Crystals that contain zinc: volume per atom and maximum atomic spin moment

VASP 6.6.1 was used to calculate the volume per atom and maximum atomic spin moment of 12 crystals that contain zinc with PBE, and the results were entered in the table.

```
crystal,volume per atom (Å³),max. spin moment of an atom (μB)
Zn5Ni7C3 (Pmma),10.8,0.00
ZnCo2Ge (Heusler),11.8,0.21
Zn5CuO6 (P31m),12.4,0.56
MnZn4S5 (P3m1),20.6,4.30
ZnFeRuGe (I4/mmm),13.3,1.64
MnZn12Co (Cmmm),15.1,2.96
NaEuZn2 (P4/mmm),25.0,6.57
MnZnSe2 (P-3m1),19.9,4.27
La3ZnNi3 (Cmcm),21.3,0.00
MnZnS2 (P3m1),21.3,4.34
Mn4ZnAl11 (P4mm),14.2,2.19
Zn5Co7C3 (Pmma),10.5,0.20
```

NaEuZn2 showed the largest volume per atom in the table (25.0 Å³), while the smallest volume per atom, 10.5 Å³, was found for Zn5Co7C3. The crystals with the larger volume per atom generally also had the larger maximum atomic spin moment. Not every crystal followed this tendency. La3ZnNi3, with a volume per atom of 21.3 Å³, had a larger volume per atom than ZnFeRuGe (13.3 Å³), yet its maximum atomic spin moment of 0.00 μB was smaller than the 1.64 μB of ZnFeRuGe.